## Table of volume per atom and density for crystals of two elements

This table records the volume per atom and density calculated for 9 crystals of two elements. LAMMPS 22 Jul 2025 was used with EAM throughout. The mean atomic mass was obtained from the formula of each crystal, not from the calculations.

```
crystal  structure  volume per atom (Å³)  density (g/cm³)  mean atomic mass (u)
AlCu7         R-3m                12.185            8.037                  59.0
Ni5Cu3      I4/mmm                11.229            8.949                  60.5
NiCu5         P2/m                11.681            8.918                  62.7
Co3Pd        Fm-3m                12.051            9.757                  70.8
FeMo          Cmmm                13.736            9.175                  75.9
MgAg3     P6_3/mmc                18.288            7.897                  87.0
Ta3Mo5       Im-3m                16.392           12.949                 127.8
TiW2          C2/m                16.516           13.927                 138.5
Au3Pd        Fm-3m                16.647           17.390                 174.3
```

The mean atomic mass tended to follow the density. Crystals whose density was higher generally showed a higher mean atomic mass. Ni5Cu3 and MgAg3 went against this. With a density of 8.949 g/cm³, Ni5Cu3 exceeded MgAg3, at 7.897 g/cm³, yet the mean atomic mass of Ni5Cu3 was 60.5 u and thus lower than the 87.0 u of MgAg3. Compared with Ni5Cu3, MgAg3 had heavier atoms but a larger volume per atom (18.288 Å³ against 11.229 Å³), and this made it the less dense of the two. The 3 crystals that contain copper had a mean density of 8.635 g/cm³, the others one of 11.849 g/cm³. The density ranged from 7.897 g/cm³ for MgAg3 to 17.390 g/cm³ for Au3Pd.